## Maximum zone-centre phonon frequency without LO shift, Debye temperature and elastic constant C12 of crystals that contain lanthanum

Each row of the table is one of 18 crystals that contain lanthanum. The columns give the maximum zone-centre phonon frequency without LO shift, Debye temperature and elastic constant C12. These are results of CHGNet 0.3.0 calculations in the chgnet package.

```
crystal      structure  max. phonon at Γ, no LO shift (cm⁻¹)  elastic Debye temperature (K)  C12 (GPa)
NaLaTaAlO6       F-43m                                   930                         502.40        109
La2TiFeO6       P4/mmm                                   685                         436.93        144
La3Al2FeO9      P4/mmm                                   666                         540.58        131
La2TiBiO6           R3                                   448                         205.26         90
LaHf2CuO6       P4/mmm                                   733                         327.30         92
LaZn         CsCl type                                   100                         124.86         42
La2CoO4         I4/mmm                                   408                         318.82        112
La2O3            P-3m1                                   411                         216.51        121
LaIn3       Cu3Au type                                    71                          75.53         44
La2CdNiO6          R-3                                   653                         307.23        123
K2La2V3O10      I4/mmm                                   812                         334.43         45
LaScRuBiO6          R3                                   572                         278.24        131
LaS          rock salt                                   172                         208.73         57
LaPrV2O6        P4/mmm                                   533                         350.47        141
La2TiNiO6       P4/mmm                                   636                         412.90        102
LaScAlBiO6          R3                                   656                         412.34        114
La2ScFeO6       P4/mmm                                   802                         471.95        144
LaAs         rock salt                                    64                         149.87         63
```

The highest maximum zone-centre phonon frequency without LO shift in the table belongs to NaLaTaAlO6, at 930 cm⁻¹. The lowest belongs to LaAs, at 64 cm⁻¹. As a rule, a higher maximum zone-centre phonon frequency without LO shift goes with a higher Debye temperature in this table.

An exception is LaHf2CuO6. Its maximum zone-centre phonon frequency without LO shift of 733 cm⁻¹ is higher than the 636 cm⁻¹ of La2TiNiO6. Its Debye temperature of 327.30 K is lower than the 412.90 K of La2TiNiO6. Compare K2La2V3O10 with La3Al2FeO9. The maximum zone-centre phonon frequency without LO shift is 812 cm⁻¹ for K2La2V3O10 and 666 cm⁻¹ for La3Al2FeO9. K2La2V3O10 thus has the higher maximum zone-centre phonon frequency without LO shift. Its Debye temperature is nevertheless lower, with 334.43 K versus 540.58 K. This is another exception. Compare La3Al2FeO9 with La2CdNiO6. The maximum zone-centre phonon frequency without LO shift is almost equal, 666 cm⁻¹ against 653 cm⁻¹. The Debye temperature is not, 540.58 K against 307.23 K. Split the table into two groups. The 14 crystals that contain oxygen have a mean maximum zone-centre phonon frequency without LO shift of 639 cm⁻¹. The rest have a mean of 102 cm⁻¹.